We report the mean nearest-neighbour distance, shear modulus and elastic constant C11 of 11 crystals of three elements. Every value results from a calculation with PET-MAD-S 1.6 in UPET 0.3.1.

```
crystal             mean nearest-neighbour distance (Å)  shear modulus (GPa)  C11 (GPa)
In2AuSb3 (P-3m1)                                  2.904                    9       60.6
ZnPbTe2 (R-3m)                                    2.993                   18       67.0
Li2AlIn (Heusler)                                 2.819                   23       45.7
AlGa3Bi4 (P-43m)                                  2.755                   24       61.7
Hf3Ge3N8 (R3)                                     1.888                   24      194.0
NiCu2O3 (P4_2/mmc)                                1.900                   35      242.8
Y3CuN (Pm-3m)                                     2.564                   51      161.2
AlB2P3 (I-4m2)                                    2.058                   96      254.7
AlB6P7 (R3m)                                      1.990                  118      312.6
ScInN2 (P4/nmm)                                   2.237                  122      375.7
ZrHfN2 (P4/mmm)                                   2.282                  129      378.4
```

The elastic constant C11 and the shear modulus follow a common trend: where the elastic constant C11 is higher, the shear modulus is usually higher too. In2AuSb3 and Li2AlIn illustrate a departure: the elastic constant C11 is 60.6 GPa for In2AuSb3 and 45.7 GPa for Li2AlIn, but the shear modulus of In2AuSb3 (9 GPa) is lower than that of Li2AlIn (23 GPa). The shear modulus ranges from 9 GPa for In2AuSb3 to 129 GPa for ZrHfN2.